We calculate the Young's modulus and bulk modulus of 10 crystals that contain zirconium with PET-OMat-S, using UPET 0.3.1, and collect the values in the table below. Unlike the other columns, the mean atomic mass requires no calculation beyond the formula.

```
crystal	structure	mean atomic mass (u)	Young's modulus (GPa)	bulk modulus (GPa)
ZrHfMo2N4	C2	65	358	277
ZrHfTi2Re8	P3m1	155	162	255
ScZrN2	Pmmn	41	368	215
Zr2HfTi4TaSi8	Cm	60	230	148
Zr2NiPtSi4	Pm	69	152	145
Zr4Al2CN	P312	56	207	124
ZrTiAl6	P4/nmm	38	179	102
ZrTiAl6	I4mm	38	181	101
Zr3Hf3AlSn	R-3	119	116	98
Sc2ZrAs2Se2	Pmmm	70	103	83
```

The highest Young's modulus belongs to ScZrN2 (368 GPa), the lowest to Sc2ZrAs2Se2 (103 GPa). Ranking the crystals by Young's modulus and by bulk modulus gives broadly similar orders, with a higher Young's modulus usually meaning a higher bulk modulus. Zr4Al2CN departs from this tendency: its Young's modulus is higher than that of ZrHfTi2Re8 (207 GPa against 162 GPa), yet its bulk modulus is lower (124 GPa against 255 GPa). The 3 crystals that contain nitrogen have a mean Young's modulus of 311 GPa, the others a mean of 160 GPa.